### Calculated density and mean nearest-neighbour distance of crystals that contain lead

This table gathers density and mean nearest-neighbour distance for 14 crystals that contain lead. All of them came from SevenNet-l3i5 calculations run in SevenNet 0.13.0.

```
crystal        structure  density (g/cm³)  mean nearest-neighbour distance (Å)
GeSnPb3C3           Pmm2              8.5                               2.3172
Au8GePb3           P-4m2             14.4                               2.9639
TaFePb2O6         P4/mmm              9.4                               2.1392
RuPbO3          P6_3/mmc              9.1                               2.1556
HfTi2Pb3O9          P4mm              8.1                               2.0392
HgSnPb4S6          P-3m1              7.2                               2.9282
SiPb6O8           P6_3mc              7.4                               2.0278
VPb2O4            I4/mmm              8.8                               2.1593
SrAl2PbO6         P4/mmm              6.6                               2.0677
Pb2TeS            P4/mmm              7.6                               3.1492
GeSnPb4           P4/mmm              8.5                               3.1305
Ba2SrHf4PbO12     I4/mmm              8.4                               2.2529
Si2SnPbC2           P3m1              6.3                               2.1379
PbS2              I4/mcm              6.2                               2.4291
```

No crystal in the table exceeded the density of Au8GePb3, which came to 14.4 g/cm³, and none fell below the 6.2 g/cm³ of PbS2. There was no obvious pattern connecting the mean nearest-neighbour distance to the density in this set. Averaged over the 3 crystals that contain germanium, the density came to 10.5 g/cm³. For the others it was 7.7 g/cm³.